For 8 point defects in crystals that contain platinum, the maximum shift of a host atom, outward shift of the neighbours and defect formation energy were calculated with MACE-MPA-0. The calculations were run in MACE, and the results are collected in the table.

| crystal | crystal structure | defect | max. shift of a host atom (Å) | mean outward shift of neighbours (Å) | defect formation energy (eV) |
|---|---|---|---|---|---|
| ZrTiPt2Si4 | Pm | Zr vacancy, cell of 31 atoms | 0.5 | −0.15 | 2.5 |
| Sr2Cd5Pt5 | Amm2 | Cd vacancy (next to 2 Cd and 6 Pt), cell of 35 atoms | 0.3 | −0.08 | 0.9 |
| Pd5PtSi3 | Amm2 | Pd vacancy (site 2 of 3), cell of 35 atoms | 0.2 | −0.06 | 1.4 |
| CuPt | R-3m | Pt vacancy, cell of 31 atoms | 0.1 | −0.05 | 1.8 |
| FePt | P4/mmm | Pt vacancy, cell of 31 atoms | 0.0 | −0.04 | 2.2 |
| Cu3Pt | Cu3Au type | Pt vacancy, cell of 31 atoms | 0.0 | −0.04 | 1.2 |
| PdPt | P4/mmm | Pt vacancy, cell of 31 atoms | 0.1 | −0.04 | 1.3 |
| Ta8Pt | I4/mmm | Pt-on-Ta antisite (8-fold site), cell of 27 atoms | 0.2 | 0.03 | 0.4 |

Crystals with a larger outward shift of the neighbours tend to have a smaller maximum shift of a host atom. An exception is found for the Pt-on-Ta antisite in Ta8Pt and the Pt vacancy in CuPt: the outward shift of the neighbours of the Pt-on-Ta antisite in Ta8Pt is larger (0.03 Å against −0.05 Å), yet its maximum shift of a host atom is larger (0.2 Å against 0.1 Å). All defects are taken as neutral. Their energies are given for atoms exchanged with the pure elements.